The density of states near the Fermi level, distance to the site's neighbours and change in volume per atom reported here for 15 point defects in crystals that contain aluminium are calculated values. I obtained them with r2SCAN, as implemented in the unnamed code, and list them in the table.

```
crystal      crystal structure                      defect  DOS within 0.4 eV of the Fermi level (states/eV per atom)  mean distance to neighbours (Å)  change in volume (%)
TaAl3                   I4/mmm  Nb-doped, cell of 36 atoms                                                      0.155                             2.82                   0.1
HfAl3                   I4/mmm  Ta-doped, cell of 40 atoms                                                      0.266                             2.85                  -0.7
TiAl4W                    Amm2                      25% Hf                                                      0.503                             2.86                   1.5
ScAl3               Cu3Au type                      25% Ti                                                      0.299                             2.84                  -2.6
SrAl2GaSi                P-3m1  Au-doped, cell of 40 atoms                                                      0.307                             2.58                   0.0
Al2Cu                   I4/mcm                    6.25% Ni                                                      0.327                             2.86                  -1.9
NbAl2Ni                  I-4m2  Ga-doped, cell of 36 atoms                                                      0.771                             2.75                   0.0
ZrAl3                   I4/mmm  Hf-doped, cell of 32 atoms                                                      0.253                             2.89                  -0.3
La2MgZn3Al4              P-4m2  Hg-doped, cell of 30 atoms                                                      0.330                             2.68                   1.0
Al3FeCo4                 Im-3m  Cr-doped, cell of 32 atoms                                                      0.396                             2.46                   0.0
NbAl3                   I4/mmm  Sn-doped, cell of 36 atoms                                                      0.152                             2.88                   1.3
Ta4AlC3               P6_3/mmc                    4.17% Ti                                                      0.295                             2.20                  -0.5
Al5Rh2                P6_3/mmc  Ir-doped, cell of 28 atoms                                                      0.156                             2.53                   0.4
Al5GaAs3N3                P3m1  Se-doped, cell of 48 atoms                                                      0.069                             2.47                   0.4
Nb2Al3Cu              P6_3/mmc                    16.7% Pd                                                      0.333                             2.51                   0.6
```

I find the highest density of states near the Fermi level for Ga-doped NbAl2Ni (0.771 states/eV per atom) and the lowest density of states near the Fermi level for Se-doped Al5GaAs3N3 (0.069 states/eV per atom). Knowing the distance to the site's neighbours of a crystal here gives no clear indication of its density of states near the Fermi level.